Formation energy and density of states near the Fermi level in crystals that contain copper

Here we compare formation energy and density of states near the Fermi level for 10 crystals that contain copper. The values come from calculations with PBE, run in Quantum ESPRESSO. One column is different. The mean atomic mass comes from the formula, not from the calculations.

```json
[
  {"crystal": "In8CuAu", "structure": "C222", "mean atomic mass (u)": 117.9, "formation energy (eV/atom)": -0.049, "DOS within 0.2 eV of the Fermi level (states/eV per atom)": 0.39},
  {"crystal": "Cu4AgPt", "structure": "Cm", "mean atomic mass (u)": 92.9, "formation energy (eV/atom)": -0.010, "DOS within 0.2 eV of the Fermi level (states/eV per atom)": 0.32},
  {"crystal": "Cu2TeSe", "structure": "P-6m2", "mean atomic mass (u)": 83.4, "formation energy (eV/atom)": 0.004, "DOS within 0.2 eV of the Fermi level (states/eV per atom)": 0.57},
  {"crystal": "ZrCdCu2", "structure": "Heusler", "mean atomic mass (u)": 82.7, "formation energy (eV/atom)": -0.167, "DOS within 0.2 eV of the Fermi level (states/eV per atom)": 0.35},
  {"crystal": "Co3Cu5Ru2", "structure": "P-6m2", "mean atomic mass (u)": 69.7, "formation energy (eV/atom)": 0.112, "DOS within 0.2 eV of the Fermi level (states/eV per atom)": 0.81},
  {"crystal": "CuS", "structure": "P4_2/mmc", "mean atomic mass (u)": 47.8, "formation energy (eV/atom)": -0.144, "DOS within 0.2 eV of the Fermi level (states/eV per atom)": 0.40},
  {"crystal": "Al4CuPd", "structure": "P4/mmm", "mean atomic mass (u)": 46.3, "formation energy (eV/atom)": -0.257, "DOS within 0.2 eV of the Fermi level (states/eV per atom)": 0.34},
  {"crystal": "SrCuO2", "structure": "Cmcm", "mean atomic mass (u)": 45.8, "formation energy (eV/atom)": -1.718, "DOS within 0.2 eV of the Fermi level (states/eV per atom)": 0.18},
  {"crystal": "K2FeCuCl6", "structure": "P4/mmm", "mean atomic mass (u)": 41.0, "formation energy (eV/atom)": -1.204, "DOS within 0.2 eV of the Fermi level (states/eV per atom)": 0.39},
  {"crystal": "Al3CoCu", "structure": "P3m1", "mean atomic mass (u)": 40.7, "formation energy (eV/atom)": -0.389, "DOS within 0.2 eV of the Fermi level (states/eV per atom)": 0.28}
]
```

Density of states near the Fermi level spans from 0.18 states/eV per atom for SrCuO2 to 0.81 states/eV per atom for Co3Cu5Ru2. So Co3Cu5Ru2 has the highest density of states near the Fermi level and SrCuO2 the lowest density of states near the Fermi level. Density of states near the Fermi level and formation energy tend to move together. Where the density of states near the Fermi level is higher, the formation energy is mostly higher. K2FeCuCl6 goes against this. Its density of states near the Fermi level is higher than that of Cu4AgPt, 0.39 states/eV per atom against 0.32 states/eV per atom. Yet its formation energy is lower: -1.204 eV/atom against -0.010 eV/atom.